For 13 films that contain cobalt, the surface energy and mean nearest-neighbour distance were calculated with MACE-MPA-0, using MACE, and are collected in the table below.

| crystal | crystal structure | film | surface energy (J/m²) | mean nearest-neighbour distance (Å) |
|---|---|---|---|---|
| CoGe(100) | C2/m | 5.7 Å | 1.69 | 2.370 |
| TiCo(110) | CsCl type | 6.2 Å | 1.88 | 2.516 |
| AlCoPt(100) | I4mm | 5.5 Å | 1.48 | 2.448 |
| CoNiAs2(11-20) | P-3m1 | 5.4 Å | 1.10 | 2.309 |
| CoTe2(001) | Pnnm | 3.9 Å | 0.43 | 2.430 |
| TiAlCoRh(110) | P4mm | 8.5 Å | 1.83 | 2.496 |
| Co2NiCu2(001) | Immm | 12.4 Å | 2.79 | 2.468 |
| FeCoNi2(110) | Pmmm | 8.0 Å | 2.15 | 2.444 |
| VCoP2(11-20) | P6_3/mmc | 8.2 Å | 1.85 | 2.241 |
| CoAgO2(11-20) | P6_3/mmc | 5.8 Å | 0.91 | 1.928 |
| CoNiB2(100) | C2/m | 10.8 Å | 2.28 | 1.939 |
| GaCo(110) | CsCl type | 12.2 Å | 1.49 | 2.464 |
| ScCoSi(010) | Pnma | 5.9 Å | 1.97 | 2.389 |

Sorting the crystals by surface energy leaves the mean nearest-neighbour distance without any clear order, so the two appear unrelated in this set. The highest surface energy belongs to Co2NiCu2(001), at 2.79 J/m². The lowest surface energy belongs to CoTe2(001), at 0.43 J/m².